For 13 crystals that contain indium, the volume per atom, density of states near the Fermi level and Fermi velocity were calculated with PBEsol. The calculations were run in VASP, and the results are collected in the table below.

```
crystal   structure  volume per atom (Å³)  DOS within 0.2 eV of the Fermi level (states/eV per atom)  mean Fermi velocity (×10⁵ m/s)
InCuPd2       P-6m2                  17.4                                                       0.18                            5.18
InCu2        P6/mmm                  14.6                                                       0.22                           11.10
MgIn2As          Cm                  24.0                                                       0.23                            7.44
InAu           Imma                  20.3                                                       0.28                           10.38
InCu3    Cu3Au type                  13.7                                                       0.29                           11.33
InCuO2         P3m1                  13.6                                                       0.43                            1.97
MgGaIn        I-4m2                  23.8                                                       0.44                           12.35
InPb           R-3m                  28.1                                                       0.45                           11.92
NbInO2         R-3m                  14.3                                                       0.49                            5.12
InSb           C2/m                  26.2                                                       0.52                           11.76
InAuSb2        P3m1                  31.0                                                       0.53                            6.54
TiInRu2      P4/mmm                  15.2                                                       0.72                            3.10
Ti3In    Cu3Au type                  17.3                                                       1.05                            2.17
```

Knowing the density of states near the Fermi level of a crystal in this table says little about its Fermi velocity. InSb and InAuSb2 have nearly the same density of states near the Fermi level, at 0.52 states/eV per atom and 0.53 states/eV per atom. Their Fermi velocities, however, differ clearly: 11.76 ×10⁵ m/s and 6.54 ×10⁵ m/s. The density of states near the Fermi level ranges from 0.18 states/eV per atom for InCuPd2 to 1.05 states/eV per atom for Ti3In.